## Computed formation energy and density for a set of crystals of space group Cmcm

Using UPET with PET-MAD-S 1.6, we calculated the formation energy and density of 6 crystals of space group Cmcm. The table summarizes the values.

```json
[
  {"crystal": "RbY2CuS4", "formation energy (eV/atom)": -1.96, "density (g/cm³)": 4.023},
  {"crystal": "CuBiSCl2", "formation energy (eV/atom)": -0.74, "density (g/cm³)": 5.713},
  {"crystal": "Na2LiTe3", "formation energy (eV/atom)": -0.83, "density (g/cm³)": 4.065},
  {"crystal": "NaY2CuS4", "formation energy (eV/atom)": -1.91, "density (g/cm³)": 3.757},
  {"crystal": "KY2CuS4", "formation energy (eV/atom)": -1.97, "density (g/cm³)": 3.716},
  {"crystal": "CsY2CuS4", "formation energy (eV/atom)": -1.94, "density (g/cm³)": 4.284}
]
```

At the upper end of the formation energy values is CuBiSCl2, with -0.74 eV/atom. At the lower end is KY2CuS4, with -1.97 eV/atom. The formation energy and the density mostly move in the same direction. A crystal with a higher formation energy usually also has a higher density. Compare Na2LiTe3 and CsY2CuS4: the formation energy is higher for Na2LiTe3 (-0.83 eV/atom as opposed to -1.94 eV/atom), yet the density of Na2LiTe3 is lower, at 4.065 g/cm³ against 4.284 g/cm³. The series NaY2CuS4 -1.91 eV/atom, KY2CuS4 -1.97 eV/atom, RbY2CuS4 -1.96 eV/atom, CsY2CuS4 -1.94 eV/atom replaces one element by the next one down its group. The formation energy does not change in a single direction along it.